## Computed band gaps, crystals of space group I-4m2

For 10 crystals of space group I-4m2, the table shows band gaps. These are results of PBEsol calculations run in FLEUR. Geometries come from an earlier relaxation with r2SCAN. Unlike the other columns, mean atomic mass follows from the formula alone.

```
crystal,band gap (eV),mean atomic mass (u)
SrMnAuAs2,0.00,97.87
Al3AsP2,1.37,36.30
ZrHfO4,4.00,55.62
In2BP3,0.29,55.56
Ge5Pb,0.00,95.06
SrCuAgGe2,0.00,80.86
Ga3AsP2,1.24,57.67
B3AsP2,0.98,28.22
AlSb2As3,0.00,82.54
In3AsP2,0.15,80.22
```

A larger band gap tends to go with a lower mean atomic mass, though not in every case. ZrHfO4 goes against this. Its band gap is larger than that of B3AsP2 (4.00 eV against 0.98 eV), yet its mean atomic mass is higher (55.62 u against 28.22 u). A further exception is Ga3AsP2 against In2BP3. Its band gap is larger, 1.24 eV to 0.29 eV, but its mean atomic mass, 57.67 u, is higher than the 55.56 u of In2BP3.